Calculated work function, density of states near the Fermi level, mean nearest-neighbour distance and surface energy, films that contain nickel

Below are 8 films that contain nickel with their work function, density of states near the Fermi level, mean nearest-neighbour distance and surface energy. All values are calculated: PW91, run in SIESTA.

```json
[
  {"crystal": "Co2NiIr(110)", "crystal structure": "Pmmm", "film": "6.3 Å", "work function (eV)": 4.87, "DOS within 0.2 eV of the Fermi level (states/eV per atom)": 1.417, "mean nearest-neighbour distance (Å)": 2.4876, "surface energy (J/m²)": 2.34},
  {"crystal": "NiIrGe2(010)", "crystal structure": "P2_1/m", "film": "3.6 Å", "work function (eV)": 4.67, "DOS within 0.2 eV of the Fermi level (states/eV per atom)": 0.661, "mean nearest-neighbour distance (Å)": 2.3948, "surface energy (J/m²)": 1.23},
  {"crystal": "Ni3Mo(100)", "crystal structure": "Pmmn", "film": "6.4 Å", "work function (eV)": 4.78, "DOS within 0.2 eV of the Fermi level (states/eV per atom)": 1.050, "mean nearest-neighbour distance (Å)": 2.4917, "surface energy (J/m²)": 2.44},
  {"crystal": "NiW(110)", "crystal structure": "P4/mmm", "film": "11.3 Å", "work function (eV)": 3.92, "DOS within 0.2 eV of the Fermi level (states/eV per atom)": 0.926, "mean nearest-neighbour distance (Å)": 2.5798, "surface energy (J/m²)": 2.91},
  {"crystal": "Ni2CuIr(110)", "crystal structure": "Pmmm", "film": "4.2 Å", "work function (eV)": 4.95, "DOS within 0.2 eV of the Fermi level (states/eV per atom)": 1.949, "mean nearest-neighbour distance (Å)": 2.5183, "surface energy (J/m²)": 2.28},
  {"crystal": "ZrNi(110)", "crystal structure": "Cmcm", "film": "12.5 Å", "work function (eV)": 2.30, "DOS within 0.2 eV of the Fermi level (states/eV per atom)": 0.815, "mean nearest-neighbour distance (Å)": 2.6021, "surface energy (J/m²)": 2.15},
  {"crystal": "Li2NiAuO4(100)", "crystal structure": "I-4m2", "film": "10.8 Å", "work function (eV)": 4.95, "DOS within 0.2 eV of the Fermi level (states/eV per atom)": 0.426, "mean nearest-neighbour distance (Å)": 1.9945, "surface energy (J/m²)": 0.34},
  {"crystal": "Al3Ni2(0001)", "crystal structure": "P-3m1", "film": "19.6 Å", "work function (eV)": 4.06, "DOS within 0.2 eV of the Fermi level (states/eV per atom)": 0.261, "mean nearest-neighbour distance (Å)": 2.4459, "surface energy (J/m²)": 1.75}
]
```

Of all entries, NiW(110) has the highest surface energy (2.91 J/m²) and Li2NiAuO4(100) the lowest (0.34 J/m²). Where the surface energy is higher, the mean nearest-neighbour distance is mostly larger as well. Ni3Mo(100) and ZrNi(110) go against this. Ni3Mo(100) has the higher surface energy (2.44 J/m² against 2.15 J/m²), yet its mean nearest-neighbour distance is smaller: 2.4917 Å against 2.6021 Å.